Crystals of space group P3m1: elastic constant C44, longitudinal speed of sound and transverse speed of sound

Listed below are 7 crystals of space group P3m1 together with their elastic constant C44, longitudinal speed of sound and transverse speed of sound, as calculated in VASP at the PBEsol level.

```
crystal,C44 (GPa),longitudinal speed of sound (km/s),transverse speed of sound (km/s)
LiInSe2,8,3.201,1.59
Cd2TeSe,12,3.355,1.56
Mg6TeSe3S2,12,4.705,2.20
Al3Bi2As,23,3.884,2.14
GeSn,23,3.855,2.09
Al3NiIrRu,74,5.938,3.08
TiTaMoP3,189,6.642,3.81
```

The highest longitudinal speed of sound in the table belongs to TiTaMoP3, at 6.642 km/s, and the lowest to LiInSe2, at 3.201 km/s. As a general trend, a crystal with a higher transverse speed of sound tends to have a higher longitudinal speed of sound too. The trend does not hold for LiInSe2 and Cd2TeSe. Although the transverse speed of sound of LiInSe2 is higher (1.59 km/s against 1.56 km/s), its longitudinal speed of sound of 3.201 km/s is lower than the 3.355 km/s of Cd2TeSe. Averaged over the 3 crystals that contain selenium, the longitudinal speed of sound is 3.754 km/s. For the remaining crystals it is 5.080 km/s.